Each row is one of 6 crystals of space group I4/mmm that contain palladium, and the columns give its lattice parameter c and basal-plane product of resistivity and mean free path as calculated with PBEsol using Quantum ESPRESSO 7.5.

| crystal | c (Å) | basal-plane product of resistivity and mean free path (×10⁻¹⁶ Ω m²) |
|---|---|---|
| YPd2Si2 | 9.915 | 14.53 |
| Li2PdH2 | 10.233 | 22.92 |
| Hf2Pd | 10.655 | 12.11 |
| Ti2Pd | 9.789 | 10.21 |
| NbPd3 | 7.967 | 11.71 |
| Cu2PdH2 | 10.795 | 9.51 |

Knowing the basal-plane product of resistivity and mean free path of a crystal here tells you little about its lattice parameter c. Start with the extremes: the basal-plane product of resistivity and mean free path is largest for Li2PdH2, at 22.92 ×10⁻¹⁶ Ω m², and smallest for Cu2PdH2, at 9.51 ×10⁻¹⁶ Ω m².